Table: mean nearest-neighbour distance and formation energy for crystals of three elements

The table below lists the mean nearest-neighbour distance and formation energy of 12 crystals of three elements, which I calculated with PBEsol in the unnamed plane-wave code.

```
crystal   structure  mean nearest-neighbour distance (Å)  formation energy (eV/atom)
TiSiO4         P2_1                                 1.65                     −2.9328
ThCr2B6        Immm                                 1.95                     −0.6462
TiSnO4         Pmmm                                 1.99                     −2.3890
CaZnO2         P3m1                                 2.04                     −2.0892
Sc6AsN5        P31m                                 2.12                     −1.6256
ZrNb3N4        Pmm2                                 2.19                     −1.4451
NbNiSi4        R-3m                                 2.35                     −0.3435
Zn2CdSe3     P6_3mc                                 2.47                     −0.6113
CoNi2Ru        C2/m                                 2.49                      0.1269
Cu2GeTe3         Cm                                 2.54                     −0.0164
NbCoSi2      P4/mmm                                 2.60                     −0.3735
HfTi2Te3      P-62c                                 2.79                     −0.7148
```

At one end of the range in formation energy stands CoNi2Ru with 0.1269 eV/atom, at the other TiSiO4 with −2.9328 eV/atom. On the whole, crystals with a higher formation energy also have a larger mean nearest-neighbour distance, though the rule is not strict. Compare NbNiSi4 and HfTi2Te3. The formation energy is −0.3435 eV/atom for NbNiSi4 and −0.7148 eV/atom for HfTi2Te3, the mean nearest-neighbour distance 2.35 Å and 2.79 Å. Here the crystal with the higher formation energy has the smaller mean nearest-neighbour distance, contrary to the trend. Among the 3 crystals that contain oxygen, the formation energy averages −2.4703 eV/atom. Among the others it averages −0.6277 eV/atom.